# Calculated values: formation energy, volume per atom and density of crystals that contain molybdenum

The following 15 crystals that contain molybdenum are shown with formation energy, volume per atom and density. The calculations used SCAN+rVV10 and were run in VASP 6.6.1. The mean atomic mass was not calculated with the other values. It is taken from the formula.

| crystal | formation energy (eV/atom) | volume per atom (Å³) | mean atomic mass (u) | density (g/cm³) |
|---|---|---|---|---|
| TiMoSi4 (P4/mmm) | -0.42 | 13.629 | 43 | 5.202 |
| Ta3Mo (Fm-3m) | -0.07 | 16.865 | 160 | 15.724 |
| Mo3As2P (P-62c) | -0.38 | 15.262 | 78 | 8.499 |
| Zn6Mo (Fm-3m) | -0.02 | 15.471 | 70 | 7.486 |
| Mo4C3 (Cmmm) | -0.01 | 11.075 | 60 | 8.993 |
| Zr2Mo2C3N (R-3m) | -0.54 | 11.454 | 53 | 7.691 |
| Ag2MoO4 (spinel) | -1.35 | 14.055 | 54 | 6.341 |
| Mo3AsP2 (P-62c) | -0.51 | 14.758 | 71 | 7.965 |
| TaW5Mo2 (I4/mmm) | -0.06 | 15.759 | 162 | 17.018 |
| Ag4WMoO8 (F-43m) | -1.37 | 14.170 | 60 | 7.025 |
| WMoSi4 (P4/mmm) | -0.38 | 13.268 | 65 | 8.180 |
| Mo6As5P (P-62m) | -0.32 | 15.517 | 82 | 8.751 |
| Cd6Mo (Fm-3m) | 0.14 | 20.945 | 110 | 8.726 |
| NbMoSi4 (P4/mmm) | -0.45 | 13.884 | 50 | 6.004 |
| Ga6Mo (Fm-3m) | 0.07 | 16.569 | 73 | 7.363 |

The density is highest for TaW5Mo2 (17.018 g/cm³) and lowest for TiMoSi4 (5.202 g/cm³). Most pairs of crystals follow one pattern. The one with the higher density also has the higher mean atomic mass.

One exception is Mo4C3 against Ga6Mo. Mo4C3 has the higher density (8.993 g/cm³ against 7.363 g/cm³), but its mean atomic mass is lower: 60 u against 73 u. The lower density of Ga6Mo comes from the room its atoms take. Its volume per atom is 16.569 Å³, against 11.075 Å³ for Mo4C3. This outweighs the heavier atoms of Ga6Mo. Density is mean atomic mass divided by volume per atom.